# Calculated density of states near the Fermi level and work function of films with (110) faces

For 7 films with (110) faces, the density of states near the Fermi level and work function were calculated in SIESTA with LDA, and the table collects the results. The geometries used here came from an earlier relaxation with r2SCAN.

```
crystal       crystal structure    film  DOS within 0.2 eV of the Fermi level (states/eV per atom)  work function (eV)
ScAg(110)             CsCl type   9.6 Å                                                        1.1                3.26
NiH(110)              rock salt   3.9 Å                                                        1.0                4.27
NbAlCo2(110)             P4/mmm   3.9 Å                                                        1.0                4.08
TiRu(110)             CsCl type  10.8 Å                                                        0.7                4.39
VWGe4(110)                 C2/m   9.1 Å                                                        0.6                4.92
NiPdSi2(110)               Pmm2   4.6 Å                                                        0.3                5.01
Li2GaAu(110)              F-43m   4.4 Å                                                        0.2                3.09
```

No clear relation between density of states near the Fermi level and work function showed up in this table. The density of states near the Fermi level ranged from 0.2 states/eV per atom for Li2GaAu(110) to 1.1 states/eV per atom for ScAg(110).